### Table of crystals of two elements with densities of states near the Fermi level

The following table holds densities of states near the Fermi level of 8 crystals of two elements, as computed with rSCAN in VASP 6.6.1. We take structures that were relaxed beforehand with PBEsol, not with the method of these calculations. The column of mean atomic mass comes from the chemical formula alone.

| crystal | structure | DOS within 0.2 eV of the Fermi level (states/eV per atom) | mean atomic mass (u) |
|---|---|---|---|
| Si3C | P-4m2 | 0.10 | 24.1 |
| Co2Si | P6_3/mmc | 0.75 | 48.7 |
| ZrSi2 | Fddd | 0.31 | 49.1 |
| Nb3Al5 | Pmmm | 0.46 | 51.7 |
| GdMg2 | cubic Laves | 0.94 | 68.6 |
| Ag2O | CdI2 type | 0.61 | 77.2 |
| MoAs | NiAs type | 0.46 | 85.4 |
| BaPb | Cmcm | 0.36 | 172.3 |

GdMg2 has the highest density of states near the Fermi level in the table, at 0.94 states/eV per atom, and Si3C the lowest, at 0.10 states/eV per atom. For this set, knowing the mean atomic mass tells us little about the density of states near the Fermi level. Co2Si matches ZrSi2 closely in mean atomic mass (48.7 u against 49.1 u) but not in density of states near the Fermi level, where it has 0.75 states/eV per atom against 0.31 states/eV per atom.